Here we have 11 crystals of three elements. Their minimum direct gaps were computed with WC, using Elk 10.4.9. For the structures, we relied on a prior relaxation with HSE06. Unlike the other columns, the mean atomic mass needs no calculation, since the formula fixes it.

\begin{tabular}{lrrr}
\hline
crystal & structure & minimum direct gap (eV) & mean atomic mass (u) \\
\hline
InAlSb2 & P3m1 & 0.33 & 96 \\
Cd6SeS5 & P-62m & 0.35 & 76 \\
AlInAs2 & P3m1 & 0.47 & 73 \\
MgSiAs2 & I-42d & 1.12 & 51 \\
BaSnO3 & cubic perovskite & 1.32 & 61 \\
Bi2SeO2 & I4/mmm & 1.38 & 106 \\
Mg3AsN & Pm-3m & 1.52 & 32 \\
Mg3PN & Pm-3m & 1.74 & 24 \\
ScAuO2 & R-3m & 1.85 & 68 \\
ScAgO2 & R-3m & 2.76 & 46 \\
LiScO2 & R-3m & 3.87 & 21 \\
\hline
\end{tabular}

The minimum direct gap and the mean atomic mass tend to move in opposite directions: where the minimum direct gap is larger, the mean atomic mass is mostly lower. The tendency does not hold for Bi2SeO2 compared with AlInAs2. Although the minimum direct gap of Bi2SeO2 is larger, at 1.38 eV against 0.47 eV, its mean atomic mass of 106 u is higher than the 73 u of AlInAs2. The same thing happens with ScAuO2 and MgSiAs2. Here ScAuO2 has the larger minimum direct gap, 1.85 eV against 1.12 eV, yet its mean atomic mass is higher: 68 u for ScAuO2 and 51 u for MgSiAs2. If we split the table, the 3 crystals that contain scandium average 2.83 eV in minimum direct gap, the remaining ones 1.03 eV. The largest minimum direct gap in the table belongs to LiScO2 (3.87 eV), the smallest to InAlSb2 (0.33 eV).